# Formation energy and density of states near the Fermi level of crystals of space group R-3m

Here we look at 16 crystals of space group R-3m. Their formation energy and density of states near the Fermi level were calculated in VASP with PBEsol, and the table below shows the results. Only the mean atomic mass stands apart here, as it is obtained from the formula and not from the calculations.

| crystal | formation energy (eV/atom) | mean atomic mass (u) | DOS within 0.2 eV of the Fermi level (states/eV per atom) |
|---|---|---|---|
| Co2NiPd | 0.079 | 70.7 | 1.211 |
| CoCu4Ag | 0.637 | 70.2 | 0.953 |
| CuRu3 | 0.186 | 91.7 | 0.885 |
| Ta2Nb2WGe5 | 0.133 | 109.5 | 0.722 |
| Co3Sn2Se2 | -0.280 | 81.7 | 0.554 |
| GaBi | 0.149 | 139.4 | 0.540 |
| MgSiSb2 | 0.031 | 74.0 | 0.513 |
| Zr4VN5 | -1.772 | 48.6 | 0.451 |
| Zr2SN | -1.762 | 57.1 | 0.388 |
| Zn6Bi3As | 0.237 | 109.4 | 0.385 |
| Hf2AlN | -1.152 | 99.5 | 0.333 |
| HfMoC2 | -0.544 | 74.6 | 0.311 |
| Zr2CO | -1.920 | 52.6 | 0.299 |
| Zr2Ta3C5 | -0.788 | 78.5 | 0.275 |
| YZrN2 | -1.966 | 52.0 | 0.233 |
| TiSiN2 | -1.173 | 26.0 | 0.156 |

There is a general tendency in the table for the density of states near the Fermi level to increase as the formation energy increases. You can see an exception in Zn6Bi3As and Co3Sn2Se2: Zn6Bi3As has the higher formation energy of the two, 0.237 eV/atom compared with -0.280 eV/atom, and still its density of states near the Fermi level (0.385 states/eV per atom) is lower than that of Co3Sn2Se2 (0.554 states/eV per atom).

A further exception is HfMoC2. Its formation energy of -0.544 eV/atom is higher than that of Zr4VN5, which has -1.772 eV/atom, but its density of states near the Fermi level is lower, at 0.311 states/eV per atom compared with 0.451 states/eV per atom. Grouping the crystals gives the following means for the density of states near the Fermi level: 0.906 states/eV per atom for the 3 that contain cobalt, and 0.422 states/eV per atom for the remainder. As for the density of states near the Fermi level, the two ends of the range are marked by Co2NiPd with 1.211 states/eV per atom and by TiSiN2 with 0.156 states/eV per atom.